Shear modulus and elastic constant C12, crystals of space group I4/mmm

Calculated with PBEsol in VASP 6.6.1: shear modulus and elastic constant C12 for 15 crystals of space group I4/mmm.

```
crystal   shear modulus (GPa)  C12 (GPa)
HfNb2CN2               167.31        266
Hf2NbC3                210.40        174
ZrTi3H8                 26.41        157
Co2Ag                   69.03         92
Sc3In2N5               127.16         84
BaPd2P2                 51.79         80
Sr2TiO4                 80.10         67
SrCa2F6                 38.57         67
ScZn2                   46.85         64
Ba2NbO4                 54.37         62
CuAgSn                  19.59         54
RbO2                     7.50         29
Rb2NiO2                 12.94         20
Cs2HgF4                 10.75         15
BaLi2Se2                24.91         11
```

Elastic constant C12 tends to be higher where shear modulus is higher. Compare Sr2TiO4 and ZrTi3H8. Sr2TiO4 has a higher shear modulus (80.10 GPa vs 26.41 GPa), but its elastic constant C12 is lower: 67 GPa vs 157 GPa.